For 9 crystals that contain lutetium, we calculated the band gaps with WC, running Quantum ESPRESSO 7.5. Here is what came out. Before these calculations, we relaxed all structures with PBE. Unlike the other columns, the mean atomic mass comes straight from the formula rather than from the calculations.

| crystal | structure | band gap (eV) | mean atomic mass (u) |
|---|---|---|---|
| LuAg2 | I4/mmm | 0.00 | 130.24 |
| LuNi2Ge2 | I4/mmm | 0.00 | 87.52 |
| LaLuO3 | P3m1 | 4.11 | 72.38 |
| LuTaO4 | P2/c | 4.32 | 69.99 |
| Lu2Sc6CN | Fm-3m | 0.00 | 64.57 |
| LuYTa2O8 | C2 | 4.03 | 62.81 |
| LuAl2BiO6 | P4/mmm | 2.69 | 53.39 |
| LaLuAl2O6 | P4/mmm | 3.19 | 46.38 |
| LuYSc2O6 | P-6m2 | 3.15 | 44.98 |

Splitting the table, we find a mean band gap of 3.58 eV for the 6 crystals that contain oxygen and 0.00 eV for the others. Put side by side, the band gap and mean atomic mass values show no clear pattern.